Computed values for crystals that contain nickel: volume per atom and Fermi velocity

The table summarizes WC results from SIESTA for the volume per atom and Fermi velocity of 15 crystals that contain nickel.

```
crystal	structure	volume per atom (Å³)	mean Fermi velocity (×10⁵ m/s)
Ni3Pt	Pmmm	11.765	2.335
VNi2	Immm	11.021	3.501
ZrNiSi2	P4/mmm	14.188	4.746
CoNi	R-3m	10.417	3.483
MgNi2Sn	Heusler	14.348	6.342
Ni3Si	Cu3Au type	10.488	1.648
NiRh	R-3m	12.294	3.237
Ni2AgSn	F-43m	14.467	5.775
NiCuSb2	P-3m1	18.111	7.226
AlNi3	Fm-3m	11.053	3.028
Ni3Au	Cu3Au type	12.120	2.164
Ni2SiGe	Pmm2	12.178	5.857
Fe2Ni	I4/mmm	10.996	3.725
Ni2AsBr	P-6m2	15.487	3.658
HfNi2W	Pmmm	14.020	3.625
```

The Fermi velocity and the volume per atom tend to rise together, with a higher Fermi velocity generally accompanied by a larger volume per atom. Fe2Ni does not fit this tendency: its Fermi velocity is higher than that of NiRh (3.725 ×10⁵ m/s against 3.237 ×10⁵ m/s), yet its volume per atom is smaller (10.996 Å³ against 12.294 Å³). CoNi and Ni3Au also go against the tendency. With 3.483 ×10⁵ m/s, CoNi has the higher Fermi velocity of the two (Ni3Au: 2.164 ×10⁵ m/s), but its volume per atom of 10.417 Å³ is smaller than the 12.120 Å³ found for Ni3Au. With a Fermi velocity of 3.725 ×10⁵ m/s for Fe2Ni and 3.658 ×10⁵ m/s for Ni2AsBr, the two are almost alike in this respect, but their volume per atom is quite different: 10.996 Å³ against 15.487 Å³.